For 9 crystals of space group I4/mmm, the following table gives the maximum zone-centre phonon frequency without LO shift and minimum optical phonon frequency as calculated with EAM in LAMMPS 22 Jul 2025.

```
crystal  max. phonon at Γ, no LO shift (cm⁻¹)  min. optical phonon at Γ (cm⁻¹)
NiCu3                                     289                            183.8
FeCo2                                     262                            177.5
CoNi8                                     275                            176.0
Al2Pt                                     286                            164.7
WMo2                                      245                            163.0
Ni2Au                                     221                            147.1
ZrTa2                                     179                            124.4
TaW2Mo2                                   216                            106.6
Au3Pd                                     146                             85.9
```

- Of all the crystals in the table, NiCu3 has the highest maximum zone-centre phonon frequency without LO shift at 289 cm⁻¹, while Au3Pd has the lowest maximum zone-centre phonon frequency without LO shift at 146 cm⁻¹.
- The minimum optical phonon frequency and the maximum zone-centre phonon frequency without LO shift mostly go up together in this table: a higher minimum optical phonon frequency usually comes with a higher maximum zone-centre phonon frequency without LO shift.
- Not every crystal fits, though. FeCo2 has a higher minimum optical phonon frequency than Al2Pt (177.5 cm⁻¹ against 164.7 cm⁻¹), yet a lower maximum zone-centre phonon frequency without LO shift (262 cm⁻¹ against 286 cm⁻¹).